For 16 crystals of two elements, we calculated bulk modulus and refractive index at 589 nm with r2SCAN in VASP. The results are in the table.

| crystal | structure | bulk modulus (GPa) | refractive index at 589 nm |
|---|---|---|---|
| WSi2 | P6_222 | 237.53 | 5.85 |
| MoSi2 | P6_222 | 221.97 | 5.40 |
| Mg2Si | antifluorite | 59.21 | 4.92 |
| InTe | rock salt | 46.38 | 4.32 |
| FeSi | P2_13 | 244.98 | 4.25 |
| TaP | I4_1md | 214.87 | 4.09 |
| HgS | rock salt | 77.37 | 3.85 |
| Nb3Si | Pm-3n | 189.54 | 3.76 |
| CdTe | P3_121 | 45.57 | 3.74 |
| CdS | rock salt | 81.86 | 3.10 |
| SiC | P3m1 | 215.35 | 2.64 |
| TiO2 | I4_1/amd | 197.33 | 2.64 |
| CdO | rock salt | 149.59 | 2.53 |
| Ni3Pt | Cu3Au type | 226.74 | 2.51 |
| AlN | wurtzite | 212.13 | 2.07 |
| ZrN | rock salt | 264.54 | 0.17 |

The refractive index at 589 nm is highest for WSi2, with 5.85, and lowest for ZrN, with 0.17. There is no clear trend between bulk modulus and refractive index at 589 nm among these crystals. Crystals that contain silicon (6 of them) average 4.47 in refractive index at 589 nm, the rest 2.90.